**Calculated lattice parameter a, lattice parameter b, density and density of states near the Fermi level of crystals of space group Pmc2_1**

CP2K 2026.2 calculations with PBEsol provided the lattice parameter a, lattice parameter b, density and density of states near the Fermi level of the 7 crystals of space group Pmc2_1 in the table.

```json
[
  {"crystal": "Ni2SiGe", "a (Å)": 3.4155, "b (Å)": 5.6708, "density (g/cm³)": 7.1, "DOS within 0.2 eV of the Fermi level (states/eV per atom)": 0.278},
  {"crystal": "NiIrSi2", "a (Å)": 3.3067, "b (Å)": 5.8883, "density (g/cm³)": 9.7, "DOS within 0.2 eV of the Fermi level (states/eV per atom)": 0.343},
  {"crystal": "PdPtSi2", "a (Å)": 3.5596, "b (Å)": 6.0023, "density (g/cm³)": 10.0, "DOS within 0.2 eV of the Fermi level (states/eV per atom)": 0.239},
  {"crystal": "NiPtGe2", "a (Å)": 3.6072, "b (Å)": 6.0131, "density (g/cm³)": 11.0, "DOS within 0.2 eV of the Fermi level (states/eV per atom)": 0.289},
  {"crystal": "ZnCuS2", "a (Å)": 3.6659, "b (Å)": 6.3969, "density (g/cm³)": 4.4, "DOS within 0.2 eV of the Fermi level (states/eV per atom)": 0.595},
  {"crystal": "ZnCuSe2", "a (Å)": 3.8589, "b (Å)": 6.7501, "density (g/cm³)": 5.6, "DOS within 0.2 eV of the Fermi level (states/eV per atom)": 0.574},
  {"crystal": "ZnCuTe2", "a (Å)": 4.1479, "b (Å)": 7.2416, "density (g/cm³)": 6.0, "DOS within 0.2 eV of the Fermi level (states/eV per atom)": 0.529}
]
```

The highest and lowest values of the density of states near the Fermi level are those of ZnCuS2 (0.595 states/eV per atom) and PdPtSi2 (0.239 states/eV per atom). A higher density tends to accompany a lower density of states near the Fermi level, though not in every case.

NiIrSi2 departs from this tendency: its density is higher than that of Ni2SiGe (9.7 g/cm³ against 7.1 g/cm³), yet its density of states near the Fermi level is higher (0.343 states/eV per atom against 0.278 states/eV per atom). The 3 crystals that contain copper have a mean density of states near the Fermi level of 0.566 states/eV per atom, the others a mean of 0.287 states/eV per atom.